Mean nearest-neighbour distance, elastic constant C12 and transverse speed of sound of crystals of space group R3m: calculated values

Each row of the table is one of 11 crystals of space group R3m. The columns give mean nearest-neighbour distance, elastic constant C12 and transverse speed of sound, calculated with PET-OMat-S+D3(BJ) and the program UPET.

| crystal | mean nearest-neighbour distance (Å) | C12 (GPa) | transverse speed of sound (km/s) |
|---|---|---|---|
| TiSi8SnC10 | 1.8981 | 101.84 | 5.792 |
| Al2PN | 2.0220 | 54.25 | 4.678 |
| Sc2GaIn2N5 | 2.2352 | 132.61 | 3.844 |
| Al4As3P | 2.4167 | 48.58 | 3.463 |
| Al4GaAs4P | 2.4247 | 46.95 | 3.296 |
| ZnBe3Te2S2 | 2.2548 | 44.09 | 3.084 |
| YScN2 | 2.1378 | 99.61 | 2.961 |
| InBSbP | 2.1825 | 36.48 | 2.813 |
| Zn2TeSe | 2.4995 | 36.76 | 2.025 |
| MgCdSe2 | 2.5924 | 40.20 | 1.806 |
| MgHgTe2 | 2.7934 | 31.24 | 1.391 |

A tendency appears when we sort by the mean nearest-neighbour distance. As the mean nearest-neighbour distance becomes larger, the transverse speed of sound mostly becomes lower. An example against the trend is Al4As3P compared with YScN2. With 2.4167 Å against 2.1378 Å, Al4As3P has the larger mean nearest-neighbour distance. Its transverse speed of sound, however, is higher: 3.463 km/s against 2.961 km/s. Of all the crystals, MgHgTe2 has the largest mean nearest-neighbour distance, with 2.7934 Å. At the other end stands TiSi8SnC10, with 1.8981 Å.

A calculation like this cannot settle whether a crystal can be made. Several of the crystals here exist only on paper.